Density of states near the Fermi level, change in volume per atom and substitution energy computed for point defects in crystals that contain tellurium

Below are calculated values of the density of states near the Fermi level, change in volume per atom and substitution energy for 7 point defects in crystals that contain tellurium, obtained with rev-vdW-DF2 in Quantum ESPRESSO 7.5.

```
crystal    crystal structure                      defect  DOS within 0.4 eV of the Fermi level (states/eV per atom)  change in volume (%)  substitution energy (eV)
TiMoTe2S2              P-6m2  Sb-doped, cell of 24 atoms                                                       0.60                   5.6                       3.2
TaWTeSe3                P3m1  Sb-doped, cell of 24 atoms                                                       0.58                   3.0                       3.1
TaTeSe                 P-6m2  Bi-doped, cell of 24 atoms                                                       0.66                   1.9                       2.1
ZrTiTeSe3                 Pm  Hf-doped, cell of 24 atoms                                                       0.33                   1.9                      -0.6
MoTeSe                    Pm  Br-doped, cell of 24 atoms                                                       0.35                   1.2                      -0.3
TiTe2              CdI2 type  Se-doped, cell of 27 atoms                                                       0.53                  -0.8                      -0.6
TaMoTeSe3               P3m1   N-doped, cell of 24 atoms                                                       0.37                  -1.1                      -0.2
```

The change in volume per atom and the substitution energy broadly rise together: a larger change in volume per atom usually comes with a higher substitution energy. Hf-doped ZrTiTeSe3 and N-doped TaMoTeSe3 go against this tendency: with a change in volume per atom of 1.9 %, Hf-doped ZrTiTeSe3 exceeds N-doped TaMoTeSe3 (-1.1 %) in this respect, yet its substitution energy, -0.6 eV, is lower than that of N-doped TaMoTeSe3, -0.2 eV. The change in volume per atom is largest for Sb-doped TiMoTe2S2 (5.6 %) and smallest for N-doped TaMoTeSe3 (-1.1 %).

Defect energies are given for neutral defects, with the pure elements as the source and sink of atoms.